This brief collects calculated values of lattice parameter c, shear modulus, lattice parameter b and mean nearest-neighbour distance for 6 crystals of space group P2/m that contain fluorine. All calculations were done with PET-MAD-S 1.6 in UPET.

```
crystal   c (Å)  shear modulus (GPa)  b (Å)  mean nearest-neighbour distance (Å)
AlSbP2F2  5.705                   21  4.114                                2.048
La4H2N3F  6.977                   28  3.975                                2.444
LaLuF6    6.987                   28  4.031                                2.265
NaLi2F3   7.371                   40  2.993                                2.086
LuYF6     6.761                   41  3.905                                2.217
LuScF6    6.529                   43  3.790                                2.134
```

- In most cases, a crystal whose lattice parameter b is larger has a lower shear modulus.
- The trend does not hold for LuYF6 and NaLi2F3. Although LuYF6 has a larger lattice parameter b (3.905 Å versus 2.993 Å), its shear modulus is higher, at 41 GPa compared with 40 GPa.
- The mean shear modulus is 37 GPa among the 3 crystals that contain lutetium and 30 GPa among those that do not.
- The shear modulus is highest for LuScF6 and lowest for AlSbP2F2, with values of 43 GPa and 21 GPa.